### Table of band gap and density for crystals of three elements

LDA calculations in CP2K 2026.2 supplied the band gap and density of the 10 crystals of three elements in the following table. The column of mean atomic mass derives from the formula alone, not from the calculations.

| crystal | structure | band gap (eV) | mean atomic mass (u) | density (g/cm³) |
|---|---|---|---|---|
| Si2GeSn | P31m | 0.30 | 61.88 | 4.5 |
| Al2InN3 | I-4m2 | 1.94 | 35.13 | 5.0 |
| Ga3In2As5 | R3m | 0.00 | 81.34 | 5.5 |
| Hg4Te3S | P-43m | 0.00 | 152.15 | 8.0 |
| KZnF3 | cubic perovskite | 3.67 | 32.29 | 4.2 |
| AlSiTe | R-3m | 0.78 | 60.89 | 3.9 |
| ZnCo2Ge | Heusler | 0.00 | 63.97 | 9.7 |
| CdGeP2 | R3m | 0.00 | 61.75 | 4.6 |
| MgZn2O3 | P6_3mc | 1.28 | 33.84 | 4.8 |
| In2AsP | Pmn2_1 | 0.00 | 83.88 | 5.3 |

On the whole, the band gap is smaller where the mean atomic mass is higher. An exception is Si2GeSn: its mean atomic mass is higher than that of CdGeP2 (61.88 u against 61.75 u), yet its band gap is larger (0.30 eV against 0.00 eV). For the 3 crystals that contain zinc, the mean band gap comes to 1.65 eV. The remaining crystals average 0.43 eV.